The values of volume per atom, bulk modulus and isotopically pure lattice thermal conductivity at 300 K in the table come from PBEsol calculations in VASP on 15 crystals that contain zinc.

```
crystal,structure,volume per atom (Å³),bulk modulus (GPa),"lattice thermal conductivity at 300 K, single isotopes (W/(m K))"
Zn3CdSe4,P-4m2,23.765,62,8.0
Zn2GaIn3O8,R-3m,12.156,155,14.1
Mg2Zn3SeS4,I-4m2,21.112,67,11.9
MgZnS2,P-4m2,20.840,68,17.4
Zn3CdO4,P-4m2,12.830,134,16.6
ZnBeS2,P6_3mc,16.692,86,30.1
ZnBeS2,Pmc2_1,16.577,87,25.5
Zn2SeS,P-4m2,20.784,71,19.3
Mg5ZnO6,P4/mmm,9.406,165,21.5
MgZnO2,P-4m2,11.848,133,43.8
ZnCO3,R-3c,9.349,131,5.3
MgZnAl4O8,F-43m,9.495,197,27.3
Zn3HgS4,P-43m,20.665,74,5.8
ZnSnSb2,I-42d,31.079,47,10.5
Mg2Zn2TeS3,P3m1,23.025,58,5.1
```

A larger volume per atom tends to go with a lower bulk modulus in this set. One exception involves Zn2GaIn3O8 and ZnCO3. The volume per atom of Zn2GaIn3O8 is larger (12.156 Å³ against 9.349 Å³), but its bulk modulus is higher (155 GPa against 131 GPa). Despite a similar volume per atom, 9.349 Å³ for ZnCO3 and 9.495 Å³ for MgZnAl4O8, the two differ clearly in the bulk modulus: 131 GPa against 197 GPa.